### Table of formation energy, mean nearest-neighbour distance, density and electronic permittivity for crystals that contain gallium

The table lists the formation energy, mean nearest-neighbour distance, density and electronic permittivity of 9 crystals that contain gallium. All values were calculated with r2SCAN in the unnamed code.

```
crystal     structure  formation energy (eV/atom)  mean nearest-neighbour distance (Å)  density (g/cm³)  electronic relative permittivity
AlGa3InBP6         P1                       -0.43                                 2.22             3.91                             9.491
AgGaS2           P3m1                       -0.51                                 2.44             5.31                             8.691
Al2GaAsP2        Imm2                       -0.64                                 2.38             3.40                             8.361
GaN          wurtzite                       -0.65                                 1.95             6.11                             5.423
AgGaS2          I-42d                       -0.65                                 2.35             4.66                             6.242
Ga2TeS2        I4_1md                       -0.71                                 2.35             4.22                             5.832
YGa2N3           P3m1                       -0.80                                 1.99             5.54                             6.480
Al3Ga2InN6       P3m1                       -0.98                                 1.92             5.03                             5.068
TaNbGa2O8          Cm                       -2.62                                 1.89             6.02                             4.084
```

Among these crystals, the electronic permittivity of AlGa3InBP6 is highest, at 9.491. The electronic permittivity of TaNbGa2O8 is lowest, at 4.084. The table shows a trend. Where the formation energy is higher, the electronic permittivity is mostly higher. One exception is GaN. It has a higher formation energy than YGa2N3 (-0.65 eV/atom against -0.80 eV/atom), but its electronic permittivity is lower (5.423 against 6.480). A similar formation energy does not mean a similar electronic permittivity. Al2GaAsP2 and GaN have -0.64 eV/atom and -0.65 eV/atom, but 8.361 and 5.423.